### Minimum direct gaps calculated for crystals of space group C2/c

The following table gives the minimum direct gaps of 13 crystals of space group C2/c, as calculated in VASP with PBEsol. The crystal structures had been relaxed with PBE before these calculations were run. The mean atomic mass in the table is not a result of the calculations. It follows directly from the formula.

| crystal | mean atomic mass (u) | minimum direct gap (eV) |
|---|---|---|
| GaAuS3 | 73 | 0.4 |
| Si2SnO6 | 30 | 3.0 |
| Zn3P2O8 | 30 | 3.3 |
| NaBiO2 | 66 | 1.1 |
| Nb2O5 | 38 | 2.7 |
| V2O5 | 26 | 1.5 |
| Si2Ge | 43 | 0.4 |
| Zn3As2O8 | 36 | 2.2 |
| Ta2O5 | 63 | 3.2 |
| Al2SiO5 | 20 | 5.4 |
| InAuS3 | 82 | 0.6 |
| Li2ZrO3 | 26 | 3.9 |
| MgGeO3 | 29 | 2.4 |

The minimum direct gap and the mean atomic mass mostly move in opposite directions. A crystal with a larger minimum direct gap usually has a lower mean atomic mass. Comparing Ta2O5 with V2O5 shows an exception. The minimum direct gap of Ta2O5 is larger (3.2 eV against 1.5 eV), while its mean atomic mass is higher (63 u against 26 u).

The series V2O5 1.5 eV, Nb2O5 2.7 eV, Ta2O5 3.2 eV differs only in one element, taken further down the same group each time. Along it, the minimum direct gap increases steadily. Splitting the table by whether the crystals contain oxygen gives 10 crystals with a mean minimum direct gap of 2.9 eV, and a mean of 0.5 eV for the rest.